Calculated mean nearest-neighbour distance, lattice parameter c and shear modulus for crystals of the NiAs type

This table gives calculated values of the mean nearest-neighbour distance, lattice parameter c and shear modulus for 13 crystals of the NiAs type. All calculations were carried out with PET-OMAD-S in UPET 0.3.1.

| crystal | mean nearest-neighbour distance (Å) | c (Å) | shear modulus (GPa) |
|---|---|---|---|
| VN | 2.0464 | 5.2598 | 231.7 |
| ScN | 2.2603 | 5.4592 | 131.4 |
| GaN | 2.1288 | 5.0445 | 60.5 |
| ScS | 2.5942 | 6.3412 | 55.0 |
| SrO | 2.5506 | 6.1607 | 48.7 |
| ScSe | 2.7140 | 6.5855 | 40.8 |
| AlP | 2.5143 | 5.7201 | 39.2 |
| PdGe | 2.5512 | 5.5297 | 31.2 |
| YTe | 3.0595 | 7.7270 | 28.6 |
| ScTe | 2.9077 | 6.9466 | 26.0 |
| InP | 2.7500 | 6.6198 | 22.8 |
| BiSb | 3.1693 | 7.7365 | 16.9 |
| GaSb | 2.8641 | 6.7292 | 7.7 |

As the shear modulus becomes higher, the mean nearest-neighbour distance mostly becomes smaller, with some exceptions. The trend does not hold everywhere. Compare ScS and AlP, with a shear modulus of 55.0 GPa and 39.2 GPa respectively. Although ScS has the higher shear modulus, its mean nearest-neighbour distance of 2.5942 Å is larger than the 2.5143 Å found for AlP.

A further exception is ScSe compared with PdGe: ScSe has the higher shear modulus (40.8 GPa against 31.2 GPa), yet its mean nearest-neighbour distance is larger (2.7140 Å against 2.5512 Å). At the top of the range for shear modulus is VN, with 231.7 GPa. At the bottom is GaSb, with 7.7 GPa. The series ScS 55.0 GPa, ScSe 40.8 GPa, ScTe 26.0 GPa differs in one element only, taken successively down its group. Along it, the shear modulus falls each time. The mean shear modulus is 141.2 GPa among the 3 crystals that contain nitrogen and 31.7 GPa among the remainder.